Calculated with HSE06 in the unnamed code, the density of states near the Fermi level, minimum optical phonon frequency and maximum zone-centre phonon frequency without LO shift of 11 crystals that contain copper are collected in the table below.

```
crystal,structure,DOS within 0.2 eV of the Fermi level (states/eV per atom),min. optical phonon at Γ (cm⁻¹),"max. phonon at Γ, no LO shift (cm⁻¹)"
Nb3Co2Cu,P4/mmm,0.65,85.19,237.8
BeCu3Te4,P-43m,0.42,63.29,474.9
TiAl5Cu,P4/mmm,0.45,147.62,344.2
NiCuPdSb,Pmmm,0.40,78.60,212.5
In3Cu2,P-3m1,0.34,67.07,166.3
ZrCu2,Cmcm,0.72,66.85,208.4
SrCuGe3,I4mm,0.19,93.64,228.3
TiCu,P4/nmm,0.44,183.43,320.5
NiCuPdSn,Pmmm,0.31,115.87,224.3
Al4CoNi2Cu,Pmmm,0.30,110.31,372.8
Cu2Sn3,P-3m1,0.36,52.51,151.7
```

The density of states near the Fermi level does not follow the minimum optical phonon frequency in any clear way here. For In3Cu2, the minimum optical phonon frequency is 67.07 cm⁻¹ and the density of states near the Fermi level 0.34 states/eV per atom. For ZrCu2, these are 66.85 cm⁻¹ and 0.72 states/eV per atom, close in the first but not in the second.